### Table of density, volume per atom and transverse speed of sound: crystals that contain strontium

For 12 crystals that contain strontium, the density, volume per atom and transverse speed of sound below were computed with PET-OMat-S using UPET 0.3.1.

| crystal | structure | density (g/cm³) | volume per atom (Å³) | transverse speed of sound (km/s) |
|---|---|---|---|---|
| SrHfN2 | R-3m | 8.459 | 14.4 | 3.6 |
| SrRu2PbO6 | Fm-3m | 7.804 | 12.6 | 2.7 |
| SrZrBi2 | R-3m | 7.628 | 32.5 | 1.5 |
| SrTiBePb2 | P4/nmm | 7.456 | 24.9 | 1.7 |
| SrZnPdGe2 | I-4m2 | 6.605 | 20.3 | 2.1 |
| SrTiNi2As2 | R3m | 5.934 | 18.8 | 2.6 |
| SrScGa8 | C2/m | 5.628 | 20.4 | 1.9 |
| SrCu2S2 | I4/mmm | 5.153 | 18.0 | 2.3 |
| SrSbH | R3m | 4.349 | 26.8 | 1.8 |
| Sr2ZnAsP | Cmc2_1 | 4.307 | 26.7 | 2.5 |
| BaSrPCl | P4/mmm | 3.758 | 32.2 | 2.4 |
| SrLi4Se2I2 | P4/mmm | 3.389 | 28.7 | 1.8 |

The transverse speed of sound is highest for SrHfN2, at 3.6 km/s, and lowest for SrZrBi2, at 1.5 km/s. The transverse speed of sound mostly falls as the volume per atom rises: a larger volume per atom tends to come with a lower transverse speed of sound. The trend fails for BaSrPCl against SrTiBePb2. With the larger volume per atom (32.2 Å³ against 24.9 Å³), BaSrPCl has the higher transverse speed of sound (2.4 km/s against 1.7 km/s).